Here we give the effective electron mass and effective hole mass of 11 crystals of four elements. The values come from RPBE calculations in SIESTA. We did not relax the structures again. They had been relaxed with LDA before.

```
crystal       structure  electron mass (mₑ)  hole mass (mₑ)
Al2Ga2InAs5        Imm2                 0.1             0.2
YSc2AlN4          I-4m2                 0.2             0.3
NaAg2AsS4         I-42m                 0.3             0.7
NaAg2PS4          I-42m                 0.3             0.7
ScGaIn2O6            R3                 0.3             2.0
Rb4CaCd3Cl12      Im-3m                 0.4             0.8
NaNbAg2S4         I-42m                 0.5             0.8
BaCaHf2O6            Pm                 0.5             1.7
BaCaZr2O6            Pm                 0.6             1.7
BaCaTi2O6            Pm                 0.7             1.2
Ca2TaAlO6          I4/m                 1.3             1.9
```

Of all crystals here, Ca2TaAlO6 has the largest effective electron mass. Its value is 1.3 mₑ. The smallest effective electron mass belongs to Al2Ga2InAs5, with 0.1 mₑ. As a rule, the effective hole mass is larger where the effective electron mass is larger. The rule does not always hold. Compare BaCaTi2O6 and ScGaIn2O6: effective electron mass 0.7 mₑ and 0.3 mₑ, effective hole mass 1.2 mₑ and 2.0 mₑ. Here the crystal with the larger effective electron mass has the smaller effective hole mass, against the trend. The series BaCaTi2O6 0.7 mₑ, BaCaZr2O6 0.6 mₑ, BaCaHf2O6 0.5 mₑ replaces one element by heavier members of its group. The effective electron mass falls each time. The effective electron mass averages 0.7 mₑ over the 5 crystals that contain calcium. Over the other crystals it averages 0.3 mₑ.